The table below lists the mean nearest-neighbour distance and surface energy of 11 films that contain sulfur, calculated with PET-OMat-S in UPET 0.3.1.

| crystal | crystal structure | film | mean nearest-neighbour distance (Å) | surface energy (J/m²) |
|---|---|---|---|---|
| Ge2SnTe2S(010) | Cm | 4.2 Å | 2.6732 | 0.2 |
| SrS3(100) | Aea2 | 13.5 Å | 2.3098 | 0.2 |
| CdHgS2(11-20) | R3m | 8.4 Å | 2.5103 | 0.2 |
| Li2GePbS4(100) | I-42m | 16.2 Å | 2.3833 | 0.3 |
| FeAsS(001) | P2_1/c | 7.9 Å | 2.2028 | 1.0 |
| NiS(101) | P4_2/mmc | 11.4 Å | 2.1627 | 0.7 |
| HfSiS(100) | P4/nmm | 3.5 Å | 2.4785 | 1.0 |
| Ge4SnTe4S(11-20) | R3m | 8.4 Å | 2.7286 | 0.2 |
| Pb2SeS(11-20) | R-3m | 8.5 Å | 2.7961 | 0.2 |
| ReTeS(001) | F-43m | 5.0 Å | 2.4760 | 0.6 |
| Ni3S2(0001) | R32 | 4.7 Å | 2.1955 | 1.2 |

There is a general tendency for the mean nearest-neighbour distance to be smaller when the surface energy is higher. Against this tendency, the mean nearest-neighbour distance of HfSiS(100) is larger than that of SrS3(100), 2.4785 Å as opposed to 2.3098 Å, even though HfSiS(100) has the higher surface energy of the two (1.0 J/m² as opposed to 0.2 J/m²). The largest mean nearest-neighbour distance belongs to Pb2SeS(11-20) (2.7961 Å), the smallest to NiS(101) (2.1627 Å).